**Crystals of the NiAs type: Poisson's ratio, density of states near the Fermi level, longitudinal speed of sound and Debye temperature**

This entry recorded the Poisson's ratio, density of states near the Fermi level, longitudinal speed of sound and Debye temperature of 8 crystals of the NiAs type. All values were calculated at the r2SCAN level with GPAW 26.7.0.

| crystal | Poisson's ratio | DOS within 0.2 eV of the Fermi level (states/eV per atom) | longitudinal speed of sound (km/s) | elastic Debye temperature (K) |
|---|---|---|---|---|
| TaC | 0.245 | 0.35 | 6.37 | 538.8 |
| SnTe | 0.277 | 0.15 | 3.29 | 188.8 |
| SiGe | 0.319 | 0.32 | 5.20 | 342.0 |
| GaAs | 0.387 | 0.39 | 4.18 | 226.0 |
| HfC | 0.234 | 0.20 | 5.92 | 486.5 |
| TaAs | 0.259 | 0.33 | 5.12 | 372.8 |
| AlP | 0.293 | 0.12 | 7.88 | 561.8 |
| GeSn | 0.342 | 0.50 | 3.63 | 206.0 |

The crystals with the higher Debye temperature generally also had the higher longitudinal speed of sound. Compared with SiGe, TaAs had a higher Debye temperature, 372.8 K against 342.0 K, but a lower longitudinal speed of sound, 5.12 km/s against 5.20 km/s, contrary to the tendency.